Table of band gap, ionisation energy, electron affinity and surface energy for films with (001) faces that contain oxygen

Here are 9 films with (001) faces that contain oxygen. The band gap, ionisation energy, electron affinity and surface energy in each row come from LDA calculations run in SIESTA 5.4.2.

```
crystal      crystal structure    film  band gap (eV)  ionisation energy (eV)  electron affinity (eV)  surface energy (J/m²)
CaSO4(001)                Cmcm   3.5 Å           5.18                    6.89                     1.7                  0.615
SrWO4(001)              I4_1/a  11.8 Å           4.12                    7.16                     3.0                  0.669
HfSO(001)                P2_13   5.6 Å           2.50                    5.89                     3.4                  1.639
ZrTiO4(001)             I4_1/a   7.8 Å           3.12                    7.48                     4.4                  1.440
NbInO4(001)               P2/c  10.3 Å           2.49                    6.88                     4.4                  1.594
SiO2(001)             P4_12_12   8.6 Å           3.76                    8.24                     4.5                  2.391
MgGeO3(001)               Pnma   9.9 Å           1.81                    6.98                     5.2                  1.685
TaNO(001)               P2_1/c   7.6 Å           1.73                    7.09                     5.4                  2.212
SnO2(001)                 Pbcn   7.9 Å           0.60                    7.46                     6.9                  1.860
```

The surface energy ranges from 0.615 J/m² for CaSO4(001) up to 2.391 J/m² for SiO2(001). Crystals with a higher surface energy mostly have a larger electron affinity too. SiO2(001) and SnO2(001) go against this. SiO2(001) has the higher surface energy, 2.391 J/m² to 1.860 J/m², while its electron affinity of 4.5 eV is smaller than the 6.9 eV of SnO2(001).